Formation energy, lattice parameter a and band gap results for crystals of space group Fm-3m that contain bromine

This record gives calculated formation energy, lattice parameter a and band gap for 10 crystals of space group Fm-3m that contain bromine. The calculations were run in VASP 6.6.1 with PBEsol.

| crystal | formation energy (eV/atom) | a (Å) | band gap (eV) |
|---|---|---|---|
| Li3WBr6 | -0.83 | 10.20 | 0.0 |
| Na2OsBr6 | -0.83 | 10.03 | 0.0 |
| Cs2InAgBr6 | -1.29 | 10.92 | 0.0 |
| Ag6Br3N | 0.23 | 9.47 | 0.0 |
| K2PbBrF6 | -1.93 | 9.56 | 0.0 |
| K2InAgBr6 | -1.20 | 10.82 | 0.0 |
| Cs3ErBr6 | -1.89 | 12.14 | 0.0 |
| Cs3InBr6 | -1.54 | 11.94 | 2.8 |
| Cs3LaBr6 | -1.96 | 12.47 | 4.1 |
| Cs3YBr6 | -1.96 | 12.17 | 4.1 |

The upper end of the lattice parameter a range was 12.47 Å, for Cs3LaBr6. The lower end was 9.47 Å, for Ag6Br3N. In most cases, the crystals with the larger lattice parameter a also showed the larger band gap. Cs3ErBr6 and Cs3InBr6 went against this trend. Cs3ErBr6 had the larger lattice parameter a of the two (12.14 Å against 11.94 Å), yet its band gap was smaller: 0.0 eV against 2.8 eV. Similar lattice parameter a did not mean similar band gap here: Cs3ErBr6 and Cs3YBr6 had 12.14 Å and 12.17 Å, but 0.0 eV and 4.1 eV.

The PBEsol band gaps were expected to be somewhat smaller than measured ones, as is usual for this method.